## Crystals that contain hafnium: effective electron mass and effective hole mass

The table lists the effective electron mass and effective hole mass of 7 crystals that contain hafnium, calculated with AM05 in VASP 6.6.1. Structural relaxation was done separately, with PBE. Unlike the other columns, the mean atomic mass is not a result of the calculations but of the formula.

| crystal | mean atomic mass (u) | electron mass (mₑ) | hole mass (mₑ) |
|---|---|---|---|
| Zr2HfSiO8 (Pmm2) | 43.1 | 0.412 | 1.5 |
| Zr2HfO6 (P-3m1) | 50.8 | 0.868 | 0.7 |
| HfSiC2 (P3m1) | 57.6 | 0.803 | 1.1 |
| Hf2SiN4 (Cc) | 63.0 | 1.433 | 2.1 |
| Ba2ZrHfSO5 (Imma) | 65.6 | 0.515 | 0.9 |
| Hf3TiS8 (P-4m2) | 70.0 | 0.173 | 0.3 |
| Hf4SeS7 (R3m) | 84.8 | 0.295 | 0.5 |

Crystals with a larger effective hole mass mostly have a larger effective electron mass as well. An exception: the effective hole mass of Zr2HfSiO8 is larger than that of Zr2HfO6 (1.5 mₑ against 0.7 mₑ), but its effective electron mass is smaller (0.412 mₑ against 0.868 mₑ). For the 3 crystals that contain silicon, the effective hole mass averages 1.6 mₑ. For the remaining crystals it averages 0.6 mₑ.